Table of computed band gap and ionisation energy for films that contain carbon

This table gives calculated values of the band gap and ionisation energy for 8 films that contain carbon. The calculations used PBEsol and were carried out in GPAW. The atomic positions and cell shapes were taken from earlier relaxations carried out with r2SCAN.

```
crystal            crystal structure             film  band gap (eV)  ionisation energy (eV)
Ag2CO3(001)                   P2_1/m            4.9 Å           1.43                    5.72
CsCSN(100)                      Pnma           15.9 Å           4.20                    5.53
SiC(10-10)                    P6_3mc  5.4 Å, H-capped           3.16                    4.99
CaC2(110)                     I4/mmm           16.2 Å           1.35                    4.98
Si3Ge2SnC2(11-20)               P3m1            3.6 Å           1.00                    4.96
CaCN2(11-20)                    R-3m            7.4 Å           3.01                    4.59
GePb2C(11-20)                    R3m            4.0 Å           0.47                    4.35
HfSiC2(11-20)                    R3m            6.6 Å           0.76                    3.84
```

- The values of the band gap span the interval between 0.47 eV, found for GePb2C(11-20), and 4.20 eV, found for CsCSN(100).
- A larger band gap is, for the most part, accompanied by a higher ionisation energy.
- One deviation concerns SiC(10-10) and Ag2CO3(001). The band gap is larger for SiC(10-10), at 3.16 eV against 1.43 eV, but the ionisation energy of SiC(10-10), 4.99 eV, is lower than that of Ag2CO3(001), 5.72 eV.